For 14 crystals of two elements, I calculated the Young's modulus and density with PET-OMAD-S in UPET. The results are in the table below.

\begin{tabular}{lrr}
\hline
crystal & Young's modulus (GPa) & density (g/cm³) \\
\hline
TaW (CsCl type) & 163.3 & 18.33 \\
AgAu6 (C2/m) & 67.5 & 18.11 \\
Ta2Mo (Fmmm) & 124.4 & 15.08 \\
HfRu (CsCl type) & 252.8 & 14.08 \\
RhRu (P-3m1) & 410.9 & 12.66 \\
Nb3Au (Pm-3n) & 150.0 & 11.40 \\
TiTa (Cmmm) & 46.6 & 11.19 \\
HfSe2 (P2\_1/c) & 96.1 & 8.42 \\
Sc2Ir (I4/mcm) & 93.3 & 8.02 \\
HgS (P6\_3mc) & 37.3 & 7.63 \\
NiGe2 (fluorite) & 85.2 & 7.45 \\
Ti2Sn (P6\_3/mmc) & 139.0 & 6.72 \\
ScAl (CsCl type) & 109.7 & 3.19 \\
MgBe7 (P-6m2) & 184.0 & 1.89 \\
\hline
\end{tabular}

At 18.33 g/cm³, the density of TaW is the highest in the table. That of MgBe7, at 1.89 g/cm³, is the lowest. The density does not follow the Young's modulus in any clear way here. Averaged over the 3 crystals that contain tantalum, the density is 14.87 g/cm³. For the remaining crystals it is 9.05 g/cm³.